**Crystals that contain niobium and their calculated elastic constant C12, minimum optical phonon frequency and Young's modulus**

Let's start with the table. It holds the elastic constant C12, minimum optical phonon frequency and Young's modulus of 13 crystals that contain niobium, all computed with PET-OMat-S+D3(BJ) in UPET.

```json
[
  {"crystal": "NbRuP (half-Heusler)", "C12 (GPa)": 174, "min. optical phonon at Γ (cm⁻¹)": 260, "Young's modulus (GPa)": 197},
  {"crystal": "NbRuAs (half-Heusler)", "C12 (GPa)": 151, "min. optical phonon at Γ (cm⁻¹)": 201, "Young's modulus (GPa)": 173},
  {"crystal": "NbAlO4 (I-4m2)", "C12 (GPa)": 119, "min. optical phonon at Γ (cm⁻¹)": 168, "Young's modulus (GPa)": 165},
  {"crystal": "NbGaC2 (P6_3mc)", "C12 (GPa)": 139, "min. optical phonon at Γ (cm⁻¹)": 67, "Young's modulus (GPa)": 135},
  {"crystal": "NbRuBi (half-Heusler)", "C12 (GPa)": 120, "min. optical phonon at Γ (cm⁻¹)": 163, "Young's modulus (GPa)": 130},
  {"crystal": "BaNb2P2O11 (R-3m)", "C12 (GPa)": 69, "min. optical phonon at Γ (cm⁻¹)": -102, "Young's modulus (GPa)": 123},
  {"crystal": "NbGaO4 (I-4m2)", "C12 (GPa)": 135, "min. optical phonon at Γ (cm⁻¹)": 125, "Young's modulus (GPa)": 115},
  {"crystal": "NbInC2 (P6_3mc)", "C12 (GPa)": 141, "min. optical phonon at Γ (cm⁻¹)": 49, "Young's modulus (GPa)": 109},
  {"crystal": "TaNb2AsO10 (P-4)", "C12 (GPa)": -13, "min. optical phonon at Γ (cm⁻¹)": 68, "Young's modulus (GPa)": 104},
  {"crystal": "TaNb2PO10 (P-4)", "C12 (GPa)": -14, "min. optical phonon at Γ (cm⁻¹)": 57, "Young's modulus (GPa)": 103},
  {"crystal": "BaTa2Nb2O11 (R-3m)", "C12 (GPa)": 86, "min. optical phonon at Γ (cm⁻¹)": -49, "Young's modulus (GPa)": 96},
  {"crystal": "TaNb2BiO10 (P-4)", "C12 (GPa)": 26, "min. optical phonon at Γ (cm⁻¹)": 48, "Young's modulus (GPa)": 70},
  {"crystal": "LaNbN2Cl2 (R3m)", "C12 (GPa)": 76, "min. optical phonon at Γ (cm⁻¹)": 104, "Young's modulus (GPa)": 39}
]
```

Roughly speaking, the crystals that have the higher elastic constant C12 are also the ones with the higher Young's modulus, though there are exceptions. Not every pair fits. For NbInC2 the elastic constant C12 is 141 GPa and for NbAlO4 it is 119 GPa, so NbInC2 is ahead there. Its Young's modulus, however, is lower: 109 GPa for NbInC2, 165 GPa for NbAlO4. LaNbN2Cl2 and TaNb2AsO10 break the pattern too. LaNbN2Cl2 has the higher elastic constant C12 of the two (76 GPa against -13 GPa), but its Young's modulus of 39 GPa is lower than the 104 GPa of TaNb2AsO10. The Young's modulus spans from 39 GPa for LaNbN2Cl2 up to 197 GPa for NbRuP.

A quick reading rule for phonon tables like this one is that negative means imaginary. An imaginary frequency, in turn, means the structure is not stable in the form we gave it.